## Elastic constant C11, Poisson's ratio and volume per atom for a set of crystals of three elements: calculated values

The following table contains 12 crystals of three elements. For each, the elastic constant C11, Poisson's ratio and volume per atom were computed with PET-OMat-S in UPET.

| crystal | structure | C11 (GPa) | Poisson's ratio | volume per atom (Å³) |
|---|---|---|---|---|
| HfTi2N3 | I4/mmm | 464.6 | 0.26 | 10.44 |
| CoNiRu2 | P-6m2 | 395.1 | 0.29 | 12.36 |
| Co2NiCu | R-3m | 331.9 | 0.31 | 11.06 |
| TiTa2Mo3 | P4/mmm | 294.0 | 0.43 | 16.53 |
| CoPdSi | P-62m | 271.0 | 0.33 | 12.68 |
| Mg3BN3 | P4/mmm | 243.6 | 0.29 | 10.91 |
| MgTiPt2 | P4/mmm | 159.6 | 0.33 | 15.85 |
| LaPtSb | half-Heusler | 149.4 | 0.34 | 26.92 |
| CaY2Ge2 | P4/mbm | 105.9 | 0.25 | 24.93 |
| Al5Sb4P | R3m | 95.6 | 0.27 | 28.23 |
| CsV2P2 | I4/mmm | 63.6 | 0.26 | 23.75 |
| NaAuCl2 | P4/mmm | 42.1 | 0.44 | 22.33 |

In this table, the elastic constant C11 shows no clear dependence on the Poisson's ratio. The highest Poisson's ratio in the table belongs to NaAuCl2 (0.44), the lowest to CaY2Ge2 (0.25).